Point defects in crystals that contain oxygen: maximum shift of a host atom and gap between filled and empty levels

Calculations with r2SCAN+rVV10 in VASP 6.6.1 were carried out for 6 point defects in crystals that contain oxygen. The table gives the resulting maximum shift of a host atom and gap between filled and empty levels.

| crystal | crystal structure | defect | max. shift of a host atom (Å) | gap between filled and empty levels (eV) |
|---|---|---|---|---|
| GeSnO2 | P4/nmm | O vacancy (next to 4 Ge), cell of 31 atoms | 0.1 | 0.178 |
| MgO | rock salt | He interstitial, cell of 33 atoms | 0.1 | 5.937 |
| GeO | P4/nmm | Ge vacancy, cell of 31 atoms | 0.2 | 0.000 |
| Hf2SiSnO8 | I-4m2 | Hf vacancy (8-fold site), cell of 23 atoms | 0.4 | 1.441 |
| NiH2O2 | P-3m1 | H vacancy, cell of 44 atoms | 0.4 | 0.000 |
| CdH2O2 | P-3m1 | O vacancy, cell of 29 atoms | 1.2 | 2.955 |

The table does not suggest any clear connection between the gap between filled and empty levels and the maximum shift of a host atom.